## Table of mean nearest-neighbour distance, shear modulus and transverse speed of sound for crystals of space group Pmmm

The values below are mean nearest-neighbour distance, shear modulus and transverse speed of sound of 13 crystals of space group Pmmm, computed with PET-OMat-S as implemented in UPET.

```
crystal,mean nearest-neighbour distance (Å),shear modulus (GPa),transverse speed of sound (km/s)
Mn2PdPt,2.71,50.28,2.109
LiLaGeP2,2.62,28.15,2.423
TiCu2Mo,2.61,52.74,2.556
AlCo2Pt,2.50,73.16,2.573
Fe3Ni4Pt,2.52,81.63,2.798
CoRuWMo,2.69,102.46,2.803
CuRh3,2.65,98.81,2.946
AlCoCu,2.39,57.24,3.137
NbCoRhRu,2.69,123.98,3.424
TiTaO4,2.00,92.99,3.628
Ti2TaVO8,1.97,84.14,3.856
Hf2TiVO8,1.99,103.43,3.857
Cr3FeC4,2.02,167.61,5.105
```

The transverse speed of sound generally follows the shear modulus: a higher shear modulus mostly comes with a higher transverse speed of sound. Compare CoRuWMo and Ti2TaVO8: the shear modulus is 102.46 GPa for CoRuWMo and 84.14 GPa for Ti2TaVO8, yet the transverse speed of sound of CoRuWMo, 2.803 km/s, is lower than that of Ti2TaVO8, 3.856 km/s. A further exception is Fe3Ni4Pt, which has a higher shear modulus than AlCoCu (81.63 GPa against 57.24 GPa) but a lower transverse speed of sound (2.798 km/s against 3.137 km/s). For the 3 crystals that contain platinum, the mean transverse speed of sound comes to 2.493 km/s. The remaining crystals average 3.373 km/s. The highest transverse speed of sound in the table belongs to Cr3FeC4 (5.105 km/s), the lowest to Mn2PdPt (2.109 km/s).